## Volume per atom and minimum direct gap of crystals that contain tungsten

For 9 crystals that contain tungsten we calculated the volume per atom and minimum direct gap with rev-vdW-DF2 in VASP 6.6.1, and the table collects those values. You get the mean atomic mass straight from the formula, so it isn't a calculated result. Calculations of this kind do not show whether all of these crystals can be made, and some of them exist only on paper.

| crystal | volume per atom (Å³) | minimum direct gap (eV) | mean atomic mass (u) |
|---|---|---|---|
| WMoO6 (Pm) | 12.7 | 2.30 | 47 |
| WO3 (P6/mmm) | 15.3 | 1.25 | 58 |
| WSiGeO6 (P2) | 16.9 | 2.82 | 42 |
| WMoSeS3 (Cm) | 18.6 | 1.52 | 76 |
| W2Se3S (C2/m) | 20.0 | 1.30 | 106 |
| W2TeS3 (Pmn2_1) | 20.1 | 0.71 | 99 |
| WSiGe2O8 (P3) | 20.1 | 3.12 | 40 |
| WAsBr (P6_3mc) | 20.8 | 0.97 | 113 |
| W2Te3Se (C2/m) | 24.4 | 0.97 | 138 |

Among these crystals, WSiGe2O8 has the largest minimum direct gap, 3.12 eV, while W2TeS3 has the smallest, 0.71 eV. Now compare mean atomic mass with minimum direct gap: crystals with a higher mean atomic mass mostly have a smaller minimum direct gap. Not every crystal fits, though. WAsBr has a mean atomic mass of 113 u against 99 u for W2TeS3, but its minimum direct gap, at 0.97 eV, is larger than the 0.71 eV of W2TeS3.